Calculated values for crystals of space group P-3m1, static permittivity, volume per atom and refractive index

Using PBEsol in Quantum ESPRESSO 7.5, we computed the static permittivity, volume per atom and refractive index of 6 crystals of space group P-3m1. The table summarizes what came out.

```
crystal  static relative permittivity  volume per atom (Å³)  long-wavelength refractive index
K2NaCl3                             6                27.264                               1.6
Ca3P2                              17                25.200                               2.8
Cs2SnF6                             8                19.038                               1.5
K2SnF6                              9                15.453                               1.5
Y2InN3                             43                13.663                               3.0
Al2GaN3                            26                 8.673                               2.4
```

- In most rows, a higher static permittivity is paired with a smaller volume per atom. Treat this as a tendency, not a rule.
- Ca3P2 and Cs2SnF6 go against this tendency. The static permittivity of Ca3P2 (17) is higher than that of Cs2SnF6 (8), yet its volume per atom (25.200 Å³) is larger than the volume per atom of Cs2SnF6 (19.038 Å³).
- Of the crystals listed, K2NaCl3 has the largest volume per atom (27.264 Å³) and Al2GaN3 has the smallest volume per atom (8.673 Å³).